# Table of degree of spin polarisation near the Fermi level, density of states near the Fermi level and Fermi velocity for crystals of space group Cmmm

For 11 crystals of space group Cmmm, the degree of spin polarisation near the Fermi level, density of states near the Fermi level and Fermi velocity were calculated in Quantum ESPRESSO with PBE, and the table collects the results. The mean atomic mass was derived from the formula rather than computed.

| crystal | degree of spin polarisation (%) | DOS within 0.2 eV of the Fermi level (states/eV per atom) | mean Fermi velocity (×10⁵ m/s) | mean atomic mass (u) |
|---|---|---|---|---|
| RuOs | 10.74 | 1.339 | 5.023 | 146 |
| FeCoPt2 | 59.46 | 0.894 | 3.313 | 126 |
| Co2PdPt | 70.53 | 1.202 | 3.114 | 105 |
| FeCoPd2 | 69.60 | 0.939 | 2.938 | 82 |
| MnRu | 41.33 | 1.336 | 3.410 | 78 |
| CoNi2Pd | 77.70 | 1.418 | 2.356 | 71 |
| Ni3Pd | 69.94 | 1.490 | 2.762 | 71 |
| CoCu | 67.60 | 0.995 | 3.283 | 61 |
| Ni3Cu | 68.81 | 1.290 | 2.728 | 60 |
| FeCo2Ni | 67.74 | 0.908 | 2.994 | 58 |
| FeCoNi2 | 61.83 | 0.784 | 3.246 | 58 |

At the top of the range in degree of spin polarisation near the Fermi level stood CoNi2Pd with 77.70 %, and at the bottom RuOs with 10.74 %. Crystals with a higher degree of spin polarisation near the Fermi level mostly had a lower Fermi velocity. A counterexample was Co2PdPt compared with Ni3Cu. Its degree of spin polarisation near the Fermi level of 70.53 % exceeded the 68.81 % of Ni3Cu, but its Fermi velocity of 3.114 ×10⁵ m/s was higher than the 2.728 ×10⁵ m/s of Ni3Cu.